What follows is a table of 14 point defects in crystals that contain silicon with their outward shift of the neighbours and maximum shift of a host atom, each value calculated with SevenNet-0 in SevenNet.

| crystal | crystal structure | defect | mean outward shift of neighbours (Å) | max. shift of a host atom (Å) |
|---|---|---|---|---|
| Li2SiO3 | Cmc2_1 | Li-on-Si antisite, cell of 48 atoms | -0.020 | 0.844 |
| HfSiO4 | F-43m | Hf vacancy, cell of 23 atoms | 0.069 | 0.646 |
| Si4SnC5 | Imm2 | Si-on-C antisite (next to 3 Si), cell of 30 atoms | 0.354 | 0.377 |
| MgSiN2 | P3m1 | Si-on-Mg antisite, cell of 36 atoms | -0.209 | 0.288 |
| RuSi | P2_13 | Si-on-Ru antisite, cell of 32 atoms | 0.020 | 0.240 |
| Co2NiSi6 | P-3m1 | Co-on-Si antisite (next to 4 Co), cell of 36 atoms | 0.195 | 0.236 |
| HfSiC2 | R3m | Hf-on-Si antisite, +2.25% biaxial strain in the (0001) plane, cell of 28 atoms | 0.203 | 0.210 |
| Si5Sn3 | Pmm2 | Si-on-Sn antisite (site 1 of 3), cell of 32 atoms | -0.190 | 0.194 |
| Si2Ge3Sn | Imm2 | Sn-on-Ge antisite (next to 2 Si and 2 Sn), cell of 30 atoms | 0.138 | 0.150 |
| Nb3WSi8 | Immm | Nb vacancy (site 1 of 2), cell of 35 atoms | -0.070 | 0.135 |
| Co3NiSi8 | Cmmm | Si-on-Co antisite (site 1 of 2), cell of 24 atoms | 0.130 | 0.131 |
| TiSiC2 | P3m1 | Ti-on-Si antisite (site 2 of 2), −1.5% biaxial strain in the (0001) plane, cell of 32 atoms | 0.115 | 0.118 |
| SiGe3 | R-3m | Si-on-Ge antisite (site 1 of 3), cell of 72 atoms | -0.043 | 0.062 |
| CoSi2 | fluorite | Co vacancy, cell of 23 atoms | -0.030 | 0.030 |

The maximum shift of a host atom and the outward shift of the neighbours do not seem to be connected in any obvious way here. The mean outward shift of the neighbours is 0.224 Å for the 3 crystals that contain carbon and -0.001 Å for all the others. No crystal in the table has an outward shift of the neighbours above that of the Si-on-C antisite in Si4SnC5, which is 0.354 Å, or below that of the Si-on-Mg antisite in MgSiN2, which is -0.209 Å.